The following values of band gaps were obtained from HSE06 calculations in VASP for 14 crystals that contain germanium. All calculations use crystal structures that had previously been relaxed with PBE. The mean atomic mass is not a result of the calculations, but follows directly from the formula.

| crystal | mean atomic mass (u) | band gap (eV) |
|---|---|---|
| Ge2Bi2Te5 (Cm) | 133.47 | 0.38 |
| HfSiGeO6 (P2) | 41.69 | 5.97 |
| TiGeO3 (P4mm) | 33.70 | 3.01 |
| Si2GeSn (R3m) | 61.88 | 0.36 |
| Li2GeTeO6 (R3) | 31.01 | 3.13 |
| TiGe2SnO6 (P4/mmm) | 40.78 | 2.71 |
| SiGe4SnN8 (C2/m) | 39.24 | 2.51 |
| Si8Ge3Sn (Cm) | 46.77 | 0.73 |
| Mg2WGeO6 (R3) | 40.11 | 2.72 |
| Si4Ge (R-3m) | 36.99 | 1.18 |
| Si3Ge3N8 (Imm2) | 29.59 | 3.34 |
| SiGe7 (Amm2) | 67.06 | 0.70 |
| Mg2ZrGeO6 (R3) | 30.85 | 5.54 |
| YScSiGeO7 (P1) | 31.51 | 6.27 |

As a general tendency, the mean atomic mass is lower where the band gap is larger. The tendency does not hold for every pair. For HfSiGeO6, the band gap is larger than for TiGeO3 (5.97 eV and 3.01 eV), but the mean atomic mass is higher (41.69 u and 33.70 u).

The tendency is also not followed by YScSiGeO7 relative to Si3Ge3N8. At 6.27 eV, the band gap of YScSiGeO7 is larger than that of Si3Ge3N8 (3.34 eV), whereas the mean atomic mass of YScSiGeO7, at 31.51 u, is higher than that of Si3Ge3N8, at 29.59 u. Among the crystals listed, 7 contain oxygen. Their mean band gap is 4.19 eV, compared with 1.31 eV for the rest.